Films that contain iron: calculated density of states near the Fermi level, maximum atomic spin moment and work function

This entry collects density of states near the Fermi level, maximum atomic spin moment and work function for 9 films that contain iron. The values come from BLYP calculations carried out in SIESTA 5.4.2. All structures used here had previously been relaxed with PBEsol.

| crystal | crystal structure | film | DOS within 0.2 eV of the Fermi level (states/eV per atom) | max. spin moment of an atom (μB) | work function (eV) |
|---|---|---|---|---|---|
| TiFeSb(110) | half-Heusler | 8.3 Å | 0.755 | 1.84 | 3.447 |
| FeCoNi(100) | I4mm | 6.1 Å | 0.995 | 2.95 | 3.753 |
| FePd(110) | P4/mmm | 7.6 Å | 0.962 | 3.15 | 4.033 |
| FeNiPd(010) | Imm2 | 3.5 Å | 1.241 | 3.13 | 4.069 |
| MnFe3NiPt(110) | P4mm | 3.6 Å | 1.134 | 3.72 | 4.078 |
| FeCo2NiB2(110) | Fmm2 | 7.2 Å | 0.900 | 2.69 | 4.133 |
| Fe3Si(110) | Fm-3m | 3.9 Å | 1.080 | 2.65 | 4.160 |
| Fe5Co(010) | Cmmm | 17.9 Å | 0.730 | 2.64 | 4.259 |
| FeNi2Pt(110) | Imma | 8.5 Å | 0.823 | 3.08 | 4.715 |

- Of the crystals listed, MnFe3NiPt(110) has the largest maximum atomic spin moment (3.72 μB) and TiFeSb(110) the smallest (1.84 μB).
- Crystals with a larger maximum atomic spin moment generally have a higher density of states near the Fermi level as well, though not without exception.
- Compare FeNi2Pt(110) and Fe3Si(110): the maximum atomic spin moment is larger for FeNi2Pt(110) (3.08 μB as opposed to 2.65 μB), yet the density of states near the Fermi level of FeNi2Pt(110) is lower, at 0.823 states/eV per atom against 1.080 states/eV per atom.
- Although the maximum atomic spin moment is nearly equal for FePd(110) and FeNiPd(010) (3.15 μB against 3.13 μB), their density of states near the Fermi level differs markedly: 0.962 states/eV per atom against 1.241 states/eV per atom.
- Among the 5 crystals that contain nickel, the maximum atomic spin moment averages 3.11 μB. Among the remaining crystals it averages 2.57 μB.